# Maximum atomic spin moment and density of crystals that contain manganese

The table lists the maximum atomic spin moment and density of 11 crystals that contain manganese. All values were calculated with r2SCAN in the unnamed code.

```json
[
  {"crystal": "MnB (I4_1/amd)", "max. spin moment of an atom (μB)": 2.326, "density (g/cm³)": 6.51},
  {"crystal": "MnO2 (P4_2nm)", "max. spin moment of an atom (μB)": 2.386, "density (g/cm³)": 5.24},
  {"crystal": "Th2MnN3 (Immm)", "max. spin moment of an atom (μB)": 2.417, "density (g/cm³)": 10.72},
  {"crystal": "SrMn2BiO6 (I4mm)", "max. spin moment of an atom (μB)": 2.946, "density (g/cm³)": 7.19},
  {"crystal": "MnCuO2 (I4_122)", "max. spin moment of an atom (μB)": 3.227, "density (g/cm³)": 5.55},
  {"crystal": "MnCo2Ni2Pt2Ru (P4/mmm)", "max. spin moment of an atom (μB)": 3.684, "density (g/cm³)": 12.70},
  {"crystal": "Mn3O4 (I4_1/amd)", "max. spin moment of an atom (μB)": 3.966, "density (g/cm³)": 4.80},
  {"crystal": "LiMnAsO4 (Pnma)", "max. spin moment of an atom (μB)": 4.202, "density (g/cm³)": 4.13},
  {"crystal": "Mn2AlAgO4 (I-42m)", "max. spin moment of an atom (μB)": 4.232, "density (g/cm³)": 4.97},
  {"crystal": "MnInCu4 (P6_3mc)", "max. spin moment of an atom (μB)": 4.310, "density (g/cm³)": 8.54},
  {"crystal": "MnSe (rock salt)", "max. spin moment of an atom (μB)": 4.372, "density (g/cm³)": 5.58}
]
```

The density shows no clear trend with the maximum atomic spin moment. MnO2 and Th2MnN3 have nearly the same maximum atomic spin moment, 2.386 μB and 2.417 μB. Their densities differ clearly, 5.24 g/cm³ against 10.72 g/cm³. The largest maximum atomic spin moment in the table is that of MnSe, 4.372 μB. The smallest is that of MnB, 2.326 μB.